Calculated values of surface energy and mean nearest-neighbour distance across films with (001) faces

For 12 films with (001) faces, the surface energy and mean nearest-neighbour distance were calculated with SevenNet-0 using SevenNet 0.13.0, and the results are collected in the table below.

| crystal | crystal structure | film | surface energy (J/m²) | mean nearest-neighbour distance (Å) |
|---|---|---|---|---|
| FeAs4(001) | C2/c | 20.7 Å | 0.71 | 2.30 |
| MgHf2O5(001) | Cmcm | 10.5 Å | 1.54 | 1.97 |
| ZrNbP(001) | Pnma | 4.1 Å | 1.98 | 2.55 |
| NbC(001) | rock salt | 13.4 Å | 1.50 | 2.15 |
| Ni3Sn4(001) | C2/m | 15.0 Å | 0.61 | 2.57 |
| TaNb2C3(001) | Immm | 9.5 Å | 2.75 | 2.18 |
| CrSi(001) | P2_13 | 9.1 Å | 1.80 | 2.34 |
| W2MoSi6(001) | Immm | 9.7 Å | 1.94 | 2.57 |
| ZrNi4As2(001) | P4_2/mnm | 7.4 Å | 1.31 | 2.41 |
| PtIrSi2(001) | P2_1/m | 12.1 Å | 0.92 | 2.41 |
| TiO2(001) | P2_1/c | 5.0 Å | 0.47 | 1.83 |
| CoGe(001) | P2_13 | 7.0 Å | 0.97 | 2.35 |

The highest surface energy in the table belongs to TaNb2C3(001), at 2.75 J/m², and the lowest to TiO2(001), at 0.47 J/m². In this table, the surface energy and the mean nearest-neighbour distance show no clear relationship. Averaged over the 3 crystals that contain niobium, the surface energy is 2.08 J/m². The remaining crystals average 1.14 J/m².